# Calculated distance to the site's neighbours and change in volume per atom for a set of point defects in crystals that contain hafnium

The distance to the site's neighbours and change in volume per atom shown below for 10 point defects in crystals that contain hafnium were calculated with PBE, with every run done in VASP.

```
crystal	crystal structure	defect	mean distance to neighbours (Å)	change in volume (%)
ZrHfSi2O8	I-4	B-doped, cell of 24 atoms	1.52	-2.26
HfWO5	Pm	20% N, +2% biaxial strain in the (100) plane	2.01	0.93
RbHfCuN2	P-4m2	Zn-doped, cell of 30 atoms	2.10	2.35
HfMoC	P3m1	N-doped, cell of 27 atoms	2.20	-0.27
HfGeSn2O8	Imm2	25% Bi	2.21	3.13
HfSiO4	I4_1/amd	Zr-doped, cell of 36 atoms	2.21	0.35
HfTaC2	R-3m	14.3% W	2.24	-0.58
Hf3Si3N8	R3	Se-doped, cell of 28 atoms	2.43	9.77
HfTiSi2	P2_1/m	12.5% Al	2.69	1.59
Rb2Hf2O5	P4/mmm	Sr-doped, cell of 36 atoms	3.18	-0.33
```

The distance to the site's neighbours ranges from 1.52 Å for B-doped ZrHfSi2O8 to 3.18 Å for Sr-doped Rb2Hf2O5. We see no consistent pattern linking change in volume per atom to distance to the site's neighbours among these crystals.